Sulfur vacancies in crystals that contain sulfur: outward shift of the neighbours, gap between filled and empty levels and maximum shift of a host atom

This table lists the outward shift of the neighbours, gap between filled and empty levels and maximum shift of a host atom of 11 sulfur vacancies in crystals that contain sulfur. We calculate all values with GFN1-xTB in tblite.

\begin{tabular}{lrrrrr}
\hline
crystal & crystal structure & defect & mean outward shift of neighbours (Å) & gap between filled and empty levels (eV) & max. shift of a host atom (Å) \\
\hline
W4SeS7 & – & S vacancy (site 1 of 3), sheet, cell of 35 atoms & -0.07 & 1.40 & 0.16 \\
W2MoSeS5 & – & S vacancy (site 3 of 5), sheet, cell of 26 atoms & -0.09 & 1.13 & 0.17 \\
W2MoSe2S4 & Cm & S vacancy (site 1 of 4), cell of 26 atoms & -0.08 & 0.89 & 0.14 \\
MoSeS & – & S vacancy, sheet, cell of 35 atoms & -0.10 & 0.87 & 0.22 \\
W5Se4S6 & Cm & S vacancy (site 5 of 6), cell of 29 atoms & -0.07 & 0.82 & 0.14 \\
W4Se5S3 & Cm & S vacancy (site 1 of 3), cell of 23 atoms & -0.06 & 0.34 & 0.12 \\
WMoSe2S2 & P-6m2 & S vacancy, −1.5\% biaxial strain in the (0001) plane, cell of 23 atoms & -0.05 & 0.29 & 0.08 \\
W2Mo2SeS7 & Cm & S vacancy (site 1 of 7), cell of 23 atoms & -0.06 & 0.19 & 0.10 \\
W2Se3S & P3m1 & S vacancy, cell of 23 atoms & -0.06 & 0.14 & 0.07 \\
WSeS & P-6m2 & S vacancy, cell of 23 atoms & -0.05 & 0.10 & 0.07 \\
PtS & P4\_2/mmc & S vacancy, −0.75\% biaxial strain in the (001) plane, cell of 31 atoms & -0.63 & 0.00 & 0.65 \\
\hline
\end{tabular}

In most cases, a crystal whose outward shift of the neighbours is larger has a smaller maximum shift of a host atom. The tendency does not hold for the S vacancy in W4SeS7 and the S vacancy in W2MoSe2S4. Although the S vacancy in W4SeS7 has a larger outward shift of the neighbours (-0.07 Å, against -0.08 Å for the S vacancy in W2MoSe2S4), its maximum shift of a host atom of 0.16 Å is larger than the 0.14 Å of the S vacancy in W2MoSe2S4.